The table lists density, elastic constant C11 and Poisson's ratio for 6 crystals of four elements. We compute all values with GFN1-xTB in tblite 0.8.0.

\begin{tabular}{lrrrr}
\hline
crystal & structure & density (g/cm³) & C11 (GPa) & Poisson's ratio \\
\hline
Si4GePbN8 & I-4 & 5.134 & 238.2 & 0.291 \\
TaSi3Ge3C & P3m1 & 5.355 & 143.4 & 0.326 \\
Si3Ge3PbC & P3m1 & 5.008 & 140.2 & 0.305 \\
Al2Ga4As5P & P3m1 & 4.459 & 108.3 & 0.288 \\
Al2Ga4As5N & P3m1 & 4.679 & 99.9 & 0.329 \\
Ga4SbAsP2 & P-42m & 4.582 & 92.0 & 0.297 \\
\hline
\end{tabular}

Among these crystals, TaSi3Ge3C shows the highest density (5.355 g/cm³), while Al2Ga4As5P shows the lowest (4.459 g/cm³). The density and the elastic constant C11 tend to rise together here: a higher density usually comes with a higher elastic constant C11. Compare TaSi3Ge3C with Si4GePbN8: the density of TaSi3Ge3C is higher (5.355 g/cm³ against 5.134 g/cm³), and still its elastic constant C11 is lower, at 143.4 GPa against 238.2 GPa. Among these crystals, 3 contain germanium. Their density averages 5.166 g/cm³, while the rest average 4.573 g/cm³. These results do not settle whether all the crystals can be made. A few of them exist only on paper.